# Table of mean nearest-neighbour distance, density and formation energy for crystals that contain arsenic

This entry records mean nearest-neighbour distance, density and formation energy of 11 crystals that contain arsenic. The values were calculated with PET-OMat-S, using UPET.

| crystal | structure | mean nearest-neighbour distance (Å) | density (g/cm³) | formation energy (eV/atom) |
|---|---|---|---|---|
| TaAs2 | C2/m | 2.6323 | 9.97 | -0.411 |
| Cr3RuAs4 | P2/m | 2.5258 | 7.12 | -0.141 |
| CaPd2As2 | I4/mmm | 2.6774 | 6.87 | -0.732 |
| ZrTiAs2 | P3m1 | 2.6222 | 6.31 | -1.022 |
| Al4In4Bi4AsP3 | Imm2 | 2.5807 | 5.45 | -0.086 |
| In8Sb7As | Fmm2 | 2.8157 | 5.38 | -0.124 |
| Ga3AsP2 | Cc | 2.3985 | 4.40 | -0.387 |
| Al2GaAsN4 | I-42m | 1.9595 | 4.36 | -0.485 |
| Al5GaAs5P | Pm | 2.4503 | 3.66 | -0.477 |
| Al3Ga2AsP4 | R3m | 2.3911 | 3.25 | -0.519 |
| Sc3B5AsP7 | Pm | 2.0638 | 3.18 | -0.351 |

Where the density was higher, the mean nearest-neighbour distance was mostly larger too. Against this tendency, Cr3RuAs4 had a higher density than In8Sb7As (7.12 g/cm³ and 5.38 g/cm³) but a smaller mean nearest-neighbour distance (2.5258 Å and 2.8157 Å). At the top of the range in mean nearest-neighbour distance stood In8Sb7As with 2.8157 Å, and at the bottom Al2GaAsN4 with 1.9595 Å.